Computed elastic constant C33 and Poisson's ratio of crystals of space group R-3m

We calculated the elastic constant C33 and Poisson's ratio of 13 crystals of space group R-3m with PBEsol, using SIESTA, and the results are collected in the table. Unlike the other columns, the mean atomic mass needs no calculation beyond the chemical formula.

| crystal | mean atomic mass (u) | C33 (GPa) | Poisson's ratio |
|---|---|---|---|
| SrSi2 | 47.9 | 134.1 | 0.208 |
| NaBiSe2 | 97.5 | 54.2 | 0.256 |
| YCuO2 | 46.1 | 278.5 | 0.379 |
| TlPb | 205.8 | 56.6 | 0.409 |
| BP | 20.9 | 392.2 | 0.140 |
| RbKSn2O3 | 58.6 | 50.3 | 0.196 |
| ZnPbS2 | 84.2 | 138.6 | 0.329 |
| KCrS2 | 38.8 | 109.0 | 0.250 |
| Ag2BrCl | 82.8 | 57.1 | 0.426 |
| Li4IN | 28.1 | 67.7 | 0.235 |
| Li4BrN | 20.3 | 75.9 | 0.214 |
| AuPt | 196.0 | 315.3 | 0.392 |
| HfZn3Ga3 | 83.4 | 161.2 | 0.254 |

- As a rule, though not a strict one, the crystals with a higher Poisson's ratio are also those with a higher mean atomic mass.
- The tendency does not always hold. For YCuO2 the Poisson's ratio is 0.379, for HfZn3Ga3 it is 0.254. The mean atomic mass of YCuO2 is 46.1 u, which is lower than the 83.4 u of HfZn3Ga3.
- We see the same kind of departure with KCrS2 and RbKSn2O3. Here the Poisson's ratio is higher for KCrS2 (0.250) than for RbKSn2O3 (0.196), and still the mean atomic mass of KCrS2 is lower, at 38.8 u as opposed to 58.6 u for RbKSn2O3.
- Of all the crystals listed, Ag2BrCl has the highest Poisson's ratio (0.426) and BP the lowest (0.140).